The table lists maximum shift of a host atom and defect formation energy for 9 point defects in crystals that contain tellurium. All values were calculated with r2SCAN in VASP.

```
crystal	crystal structure	defect	max. shift of a host atom (Å)	defect formation energy (eV)
Zn6TeSe3S2	Pm	Se interstitial, cell of 25 atoms	1.13	2.52
Sn3TeSeS	P3m1	Se interstitial, cell of 25 atoms	1.23	1.87
Cd4TeSeS2	Pm	Se-on-Te antisite, cell of 32 atoms	0.14	-0.56
AlGaAg2Te4	I-4	Al interstitial, cell of 33 atoms	2.32	2.09
SnTe	rock salt	Cu interstitial, cell of 33 atoms	0.20	1.43
PbTe	rock salt	Pb interstitial, cell of 33 atoms	0.36	3.82
HgPb3Te3Se	Amm2	Pb-on-Se antisite, cell of 32 atoms	0.27	2.06
TaReTe2S2	Imm2	S-on-Re antisite, cell of 24 atoms	0.29	2.27
Mg2TeSe	Pmn2_1	Se-on-Te antisite, cell of 32 atoms	0.18	-0.84
```

- Defect formation energy and maximum shift of a host atom tend to move together. Where the defect formation energy is higher, the maximum shift of a host atom is mostly larger.
- The Pb interstitial in PbTe goes against this. Its defect formation energy is higher than that of the Al interstitial in AlGaAg2Te4, 3.82 eV against 2.09 eV. Yet its maximum shift of a host atom is smaller: 0.36 Å against 2.32 Å.
- Compare the Al interstitial in AlGaAg2Te4 with the Pb-on-Se antisite in HgPb3Te3Se. Their defect formation energy values, 2.09 eV and 2.06 eV, nearly match. Their maximum shift of a host atom values, 2.32 Å and 0.27 Å, clearly do not.

Two points about the defects. They are neutral, and their energies assume atoms are exchanged with the pure elements.